Calculated lattice parameter a and density for crystals of the CsCl type

The lattice parameter a and density of 11 crystals of the CsCl type were computed at the PBEsol level with VASP. The table below collects the results. The mean atomic mass followed from the formula and was not part of the calculated results.

| crystal | mean atomic mass (u) | a (Å) | density (g/cm³) |
|---|---|---|---|
| ScPt | 120.02 | 3.263 | 11.5 |
| MgAu | 110.64 | 3.256 | 10.6 |
| LaHg | 169.75 | 3.837 | 9.9 |
| GaSb | 95.74 | 3.535 | 7.2 |
| CoSi | 43.51 | 2.748 | 7.0 |
| AgCl | 71.66 | 3.331 | 6.4 |
| CsH | 66.96 | 3.733 | 4.3 |
| TiAl | 37.42 | 3.157 | 4.0 |
| ClO | 25.72 | 2.864 | 3.6 |
| LiF | 12.97 | 2.518 | 2.7 |
| CaMg | 32.19 | 3.926 | 1.8 |

Crystals with a higher mean atomic mass mostly had a higher density as well. LaHg was an exception when compared with ScPt. Its mean atomic mass was higher, 169.75 u against 120.02 u, and yet its density was lower, 9.9 g/cm³ against 11.5 g/cm³. For LaHg the atoms were heavier on average than for ScPt, but they took up more room (28.34 Å³ against 17.37 Å³), and this made LaHg the less dense one.